**Calculated effective electron mass and band gap of crystals that contain aluminium**

The values in this table come from LAK calculations in VASP and cover the effective electron mass and band gap of 6 crystals that contain aluminium. The crystal structures come from a prior relaxation with PBE. The calculations do not produce the mean atomic mass. It comes directly from the chemical formula.

| crystal | structure | electron mass (mₑ) | band gap (eV) | mean atomic mass (u) |
|---|---|---|---|---|
| ScTa2AlO8 | Imm2 | 1.0 | 3.43 | 47 |
| AlB3N4 | R3m | 0.5 | 3.88 | 14 |
| Sc2AlInO6 | Cm | 0.4 | 3.97 | 33 |
| AlAgSeS | I2_12_12_1 | 0.2 | 2.36 | 61 |
| LuAlBi2O6 | P4/mmm | 0.2 | 0.61 | 72 |
| AlGaSbAs | Pc | 0.1 | 0.77 | 73 |

The largest band gap belongs to Sc2AlInO6 (3.97 eV), the smallest to LuAlBi2O6 (0.61 eV). Ranking the crystals by band gap and by mean atomic mass gives broadly opposite orders, with a larger band gap usually meaning a lower mean atomic mass. Counter to this tendency, the mean atomic mass of Sc2AlInO6 (33 u) is higher than that of AlB3N4 (14 u), even though the band gap of Sc2AlInO6 is larger (3.97 eV vs 3.88 eV).